Density of states near the Fermi level and distance to the site's neighbours of point defects in crystals that contain tungsten

Here you find 17 point defects in crystals that contain tungsten, each with its density of states near the Fermi level and distance to the site's neighbours. These numbers come from PBEsol calculations run in GPAW.

\begin{tabular}{lrrrr}
\hline
crystal & crystal structure & defect & DOS within 0.4 eV of the Fermi level (states/eV per atom) & mean distance to neighbours (Å) \\
\hline
AlW3C2 & P6\_3/mmc & 25\% In & 0.611 & 3.01 \\
Al12W & Im-3 & In-doped, cell of 26 atoms & 0.331 & 2.90 \\
TiWGe2 & Pmm2 & 25\% Ga & 0.522 & 2.80 \\
NbWSe4 & – & 16.7\% Bi, sheet & 0.426 & 2.80 \\
TaWMo2 & P2/m & 25\% Zr & 0.512 & 2.78 \\
WMo2 & CdI2 type & 25\% Nb, +1.2\% biaxial strain in the (0001) plane & 0.565 & 2.75 \\
WTe2 & – & 12.5\% Br, sheet & 0.218 & 2.73 \\
WGe2 & I4/mmm & Mo-doped, cell of 27 atoms & 0.268 & 2.70 \\
W & bcc & 12.5\% Co & 0.720 & 2.70 \\
WMoSi2Ge2 & P4mm & 25\% Ga & 0.251 & 2.67 \\
NbAl2Ru2WMo2 & P-4m2 & 25\% Zn & 0.929 & 2.67 \\
TaWSeS3 & – & 16.7\% Br, sheet & 0.404 & 2.63 \\
WSi2 & I4/mmm & Mo-doped, −3.6\% biaxial strain in the (001) plane, cell of 27 atoms & 0.156 & 2.57 \\
NbWS4 & – & 6.25\% P, sheet & 0.497 & 2.42 \\
WC & WC type & Ta-doped, cell of 36 atoms & 0.192 & 2.22 \\
VWC2 & Pmm2 & 12.5\% B & 0.733 & 2.19 \\
V3WC4 & Pm-3m & 25\% B & 0.527 & 2.11 \\
\hline
\end{tabular}

If you sort the crystals by density of states near the Fermi level, the distance to the site's neighbours does not rise or fall in any clear pattern. NbAl2Ru2WMo2 with 25% Zn has the highest density of states near the Fermi level of all entries (0.929 states/eV per atom), while Mo-doped WSi2 has the lowest (0.156 states/eV per atom). TiWGe2 with 25% Ga and V3WC4 with 25% B have nearly the same density of states near the Fermi level (0.522 states/eV per atom and 0.527 states/eV per atom), but clearly different values of the distance to the site's neighbours: 2.80 Å and 2.11 Å.